Point defects in crystals that contain arsenic and their maximum gap near the Fermi level and maximum atomic spin moment

Here we collect 10 point defects in crystals that contain arsenic. For each one the table gives the maximum gap near the Fermi level and maximum atomic spin moment, calculated with r2SCAN using VASP. We did not relax the structures with the same method. They had already been relaxed with PBE.

```
crystal     crystal structure                                                                  defect  max. gap near the Fermi level (eV)  max. spin moment of an atom (μB)
AsH4F                  P6_3mc                                               O-doped, cell of 36 atoms                               2.947                             0.429
Cs3As5O9                 P31m                              As vacancy (site 2 of 2), cell of 33 atoms                               2.358                             0.500
Cs3SbAsI9                P3m1                              Cs vacancy (site 2 of 3), cell of 27 atoms                               1.619                             0.054
Al4As3P                  Pmm2                                             P vacancy, cell of 31 atoms                               0.758                             0.095
Al5GaAs4P2                 Cm                                       As interstitial, cell of 37 atoms                               0.727                             0.206
Al2SbAs                    Cm                              Sb vacancy (site 1 of 2), cell of 31 atoms                               0.586                             0.128
AlInSbAs                  R3m  Sb vacancy, −1.2% biaxial strain in the (0001) plane, cell of 27 atoms                               0.560                             0.123
MnAs2O6                 P-31m                                            As vacancy, cell of 26 atoms                               0.404                             3.142
AlBSbAs                   R3m                                        H interstitial, cell of 29 atoms                               0.377                             0.269
Al2AsP                  P-4m2                                            As vacancy, cell of 31 atoms                               0.331                             0.043
```

The maximum gap near the Fermi level ranges from 0.331 eV for the As vacancy in Al2AsP up to 2.947 eV for O-doped AsH4F. In this table there is no clear relation between maximum atomic spin moment and maximum gap near the Fermi level.